**Values of density, formation energy and mean nearest-neighbour distance for crystals of space group P2_1 that contain germanium**

The density, formation energy and mean nearest-neighbour distance shown here for 13 crystals of space group P2_1 that contain germanium come from PBEsol calculations run in VASP.

| crystal | density (g/cm³) | formation energy (eV/atom) | mean nearest-neighbour distance (Å) |
|---|---|---|---|
| IrMoGe2 | 12.068 | -0.21 | 2.48 |
| CoPdGe2 | 9.355 | -0.27 | 2.40 |
| CoNiGe2 | 8.925 | -0.27 | 2.39 |
| Pd2SiGe | 8.726 | -0.43 | 2.48 |
| CoIrSiGe | 11.573 | -0.45 | 2.38 |
| NiPdSiGe | 7.920 | -0.48 | 2.36 |
| NiRuSiGe | 8.582 | -0.49 | 2.40 |
| Ru2SiGe | 9.312 | -0.49 | 2.41 |
| SiGeAs2O | 4.355 | -0.54 | 1.98 |
| SiGeP2O | 3.205 | -0.61 | 1.93 |
| Mg2SiGeN4 | 3.808 | -1.02 | 1.85 |
| SiGeN2O | 3.728 | -1.22 | 1.70 |
| CaLiGeHO4 | 3.386 | -2.16 | 1.63 |

The highest formation energy in the table belongs to IrMoGe2, at -0.21 eV/atom, and the lowest formation energy belongs to CaLiGeHO4, at -2.16 eV/atom. The formation energy and the density mostly move together, so a higher formation energy usually means a higher density. CoNiGe2 doesn't follow this tendency: its formation energy is higher than that of CoIrSiGe (-0.27 eV/atom against -0.45 eV/atom), yet its density is lower (8.925 g/cm³ against 11.573 g/cm³). The series SiGeN2O -1.22 eV/atom, SiGeP2O -0.61 eV/atom, SiGeAs2O -0.54 eV/atom swaps one element for the next one down its group, and each time the formation energy goes up.